VASP 6.6.1 calculations at the PBE+D3(BJ) level were carried out for 13 crystals that contain phosphorus, and the resulting mean nearest-neighbour distances are tabulated below. Unlike the other values, the mean atomic mass follows from the chemical formula.

| crystal | structure | mean atomic mass (u) | mean nearest-neighbour distance (Å) |
|---|---|---|---|
| AlBP2 | P-3m1 | 24.9 | 2.11 |
| NbInP2Br2 | P2/m | 71.6 | 2.55 |
| P2Se3 | P2_1/c | 59.8 | 2.30 |
| AlPO4 | I-42m | 20.3 | 1.61 |
| GaCuPCl | Pmm2 | 49.9 | 2.35 |
| ZnPO3 | R3 | 28.9 | 1.65 |
| CuBiP2Se6 | P-31c | 80.8 | 2.33 |
| InB3PN3 | P3m1 | 27.5 | 1.82 |
| AuAsPBr | R3m | 95.7 | 2.47 |
| P2TeO8 | C2/m | 28.9 | 1.57 |
| Ga4Sb3P | P-43m | 84.4 | 2.51 |
| Ga2PN | P3m1 | 46.1 | 2.15 |
| ScBiPI | P3m1 | 103.0 | 2.86 |

The largest mean nearest-neighbour distance in the table is found for ScBiPI (2.86 Å), the smallest for P2TeO8 (1.57 Å). Where the mean nearest-neighbour distance is larger, the mean atomic mass is, as a rule, higher too. An exception is formed by AlBP2 and P2TeO8: the mean nearest-neighbour distance of AlBP2 (2.11 Å) is larger than that of P2TeO8 (1.57 Å), yet its mean atomic mass (24.9 u) is lower than that of P2TeO8 (28.9 u). Also inconsistent with the tendency are the values for NbInP2Br2 and AuAsPBr. The mean atomic mass of NbInP2Br2 is lower (71.6 u against 95.7 u), even though NbInP2Br2 has the larger mean nearest-neighbour distance (2.55 Å against 2.47 Å). Some of these crystals exist only on paper, and calculations of this kind do not show whether all of them can be made.